The mean nearest-neighbour distance and density of states near the Fermi level of crystals that contain sodium

Using VASP and PBE, we obtained the mean nearest-neighbour distance and density of states near the Fermi level of 14 crystals that contain sodium, listed in the table that follows.

```
crystal     structure  mean nearest-neighbour distance (Å)  DOS within 0.2 eV of the Fermi level (states/eV per atom)
NaW7            P-4m2                                2.618                                                       0.64
NaCeO2       I4_1/amd                                2.416                                                       0.79
NaW2S4           P2/m                                2.506                                                       0.61
NaGdGa6        P4/mmm                                3.012                                                       0.51
Na4Tl3Au        P-4m2                                3.188                                                       0.37
Na2CoNiAs2      P-4m2                                2.589                                                       0.67
NaAlPt3        P6/mmm                                2.626                                                       0.35
Na6SiTe         P-6m2                                2.948                                                       0.23
Ba6NaSc         P-6m2                                4.138                                                       1.97
NaPt3B         P6/mmm                                2.286                                                       0.31
Na6SeC          P-6m2                                2.689                                                       0.23
Na2GePbS4        C2/m                                2.620                                                       0.21
NaGa6Pd        P4/mmm                                2.665                                                       0.33
Na2Mn2SbAs       P4mm                                2.684                                                       0.65
```

Looking at the density of states near the Fermi level, the largest value belongs to Ba6NaSc (1.97 states/eV per atom) and the smallest to Na2GePbS4 (0.21 states/eV per atom). We find no clear relation between the density of states near the Fermi level and the mean nearest-neighbour distance in this table.